For 11 films that contain iridium, the table gives the work function and density of states near the Fermi level as we calculate them with PBE, using CP2K. These calculations start from structures that we relax beforehand with PBEsol.

| crystal | crystal structure | film | work function (eV) | DOS within 0.2 eV of the Fermi level (states/eV per atom) |
|---|---|---|---|---|
| IrRu3(100) | Imm2 | 8.1 Å | 4.61 | 1.488 |
| RhIr3(100) | I4/mmm | 5.7 Å | 5.39 | 1.298 |
| IrRu(11-20) | R-3m | 6.7 Å | 4.42 | 1.282 |
| IrO2(100) | rutile | 4.5 Å | 6.00 | 0.931 |
| RhIrO4(010) | Cmmm | 6.4 Å | 6.19 | 0.635 |
| PtIrSiGe(100) | Pmn2_1 | 5.4 Å | 4.82 | 0.486 |
| Al4NiIr2Ru(10-10) | R-3m | 6.0 Å | 4.60 | 0.464 |
| IrSi(001) | Pnma | 6.3 Å | 4.95 | 0.448 |
| AlIr2Si2(10-10) | P-3m1 | 10.7 Å | 5.00 | 0.379 |
| Al3Cu2Ir(100) | Cmmm | 4.2 Å | 4.81 | 0.372 |
| Ni2PtIrSi4(010) | – | 12 Å, Ir at the surface | 4.86 | 0.360 |

No clear tendency connects work function and density of states near the Fermi level in the table. We split the table into the 3 crystals that contain ruthenium and the others. The mean work function is 4.54 eV for the first group and 5.25 eV for the second. RhIrO4(010) has the largest work function in the table, 6.19 eV, and IrRu(11-20) has the smallest work function, 4.42 eV. The work function of IrRu3(100) is 4.61 eV and that of Al4NiIr2Ru(10-10) is 4.60 eV, almost the same, yet the density of states near the Fermi level differs clearly, 1.488 states/eV per atom against 0.464 states/eV per atom.